The table below lists the minimum direct gap and effective hole mass of 10 crystals that contain oxygen, calculated with optB88-vdW in CP2K. These calculations were performed on structures relaxed earlier with r2SCAN.

```
crystal	minimum direct gap (eV)	hole mass (mₑ)
SrCu2O2 (I4_1/amd)	1.9	0.696
Mg4Zn3O7 (R-3m)	2.1	1.257
HfSnO4 (P-42_1m)	2.8	1.780
NaCNO (R3m)	4.6	2.387
Ba3SrTa2O9 (P6_3/mmc)	3.9	2.388
Ta2O5 (C2/c)	3.4	3.534
Ti4Pb2O9F2 (C2/m)	2.6	2.147
Zr3HfO8 (Cmmm)	3.7	1.924
CaCu2O2 (I4_1/amd)	1.5	0.551
GeC3O8 (C2)	4.5	2.069
```

In general, a larger minimum direct gap is accompanied by a larger effective hole mass. One departure from the trend involves GeC3O8 and Ta2O5: GeC3O8 has the larger minimum direct gap of the two (4.5 eV versus 3.4 eV) but the smaller effective hole mass (2.069 mₑ versus 3.534 mₑ).